### Surface energy, mean nearest-neighbour distance and work function of films that contain gold

Listed here are 13 films that contain gold, each with its surface energy, mean nearest-neighbour distance and work function as calculated in VASP 6.6.1 at the PBE level.

```json
[
  {"crystal": "InAuSn(110)", "crystal structure": "I4mm", "film": "9.3 Å", "surface energy (J/m²)": 0.3, "mean nearest-neighbour distance (Å)": 2.859, "work function (eV)": 4.1},
  {"crystal": "AuSb2(001)", "crystal structure": "Pa-3", "film": "6.8 Å", "surface energy (J/m²)": 0.4, "mean nearest-neighbour distance (Å)": 2.752, "work function (eV)": 4.5},
  {"crystal": "NiAuSb2(11-20)", "crystal structure": "P-3m1", "film": "6.3 Å", "surface energy (J/m²)": 0.7, "mean nearest-neighbour distance (Å)": 2.619, "work function (eV)": 4.7},
  {"crystal": "Mg5Au(10-10)", "crystal structure": "R32", "film": "6.2 Å", "surface energy (J/m²)": 0.7, "mean nearest-neighbour distance (Å)": 2.775, "work function (eV)": 3.5},
  {"crystal": "GaAu(010)", "crystal structure": "Pnma", "film": "3.7 Å", "surface energy (J/m²)": 0.7, "mean nearest-neighbour distance (Å)": 2.686, "work function (eV)": 4.6},
  {"crystal": "ScAuGe(100)", "crystal structure": "P4/nmm", "film": "11.9 Å", "surface energy (J/m²)": 0.7, "mean nearest-neighbour distance (Å)": 2.735, "work function (eV)": 3.8},
  {"crystal": "Au5Pt(100)", "crystal structure": "C2/m", "film": "7.1 Å", "surface energy (J/m²)": 0.8, "mean nearest-neighbour distance (Å)": 2.889, "work function (eV)": 5.3},
  {"crystal": "Al2Au(110)", "crystal structure": "antifluorite", "film": "4.3 Å", "surface energy (J/m²)": 1.1, "mean nearest-neighbour distance (Å)": 2.603, "work function (eV)": 4.5},
  {"crystal": "CuAu(110)", "crystal structure": "P4/mmm", "film": "6.1 Å", "surface energy (J/m²)": 1.1, "mean nearest-neighbour distance (Å)": 2.706, "work function (eV)": 5.0},
  {"crystal": "Cu2Au(11-20)", "crystal structure": "CdI2 type", "film": "4.2 Å", "surface energy (J/m²)": 1.1, "mean nearest-neighbour distance (Å)": 2.533, "work function (eV)": 4.7},
  {"crystal": "CoAuSi2(100)", "crystal structure": "Pmn2_1", "film": "10.5 Å", "surface energy (J/m²)": 1.3, "mean nearest-neighbour distance (Å)": 2.303, "work function (eV)": 4.7},
  {"crystal": "CuAu2Pt3(100)", "crystal structure": "C2/m", "film": "17.3 Å", "surface energy (J/m²)": 1.5, "mean nearest-neighbour distance (Å)": 2.710, "work function (eV)": 5.3},
  {"crystal": "LiAuO(100)", "crystal structure": "I4/mmm", "film": "4.6 Å", "surface energy (J/m²)": 1.5, "mean nearest-neighbour distance (Å)": 1.942, "work function (eV)": 5.3}
]
```

The 3 crystals that contain copper have a mean work function of 5.0 eV, while the others average 4.5 eV. On the whole, the surface energy follows the work function: where the work function is larger, the surface energy tends to be higher too. The tendency does not hold for Au5Pt(100) and CoAuSi2(100). Although the work function of Au5Pt(100) is larger (5.3 eV against 4.7 eV), its surface energy is lower than that of CoAuSi2(100) (0.8 J/m² against 1.3 J/m²).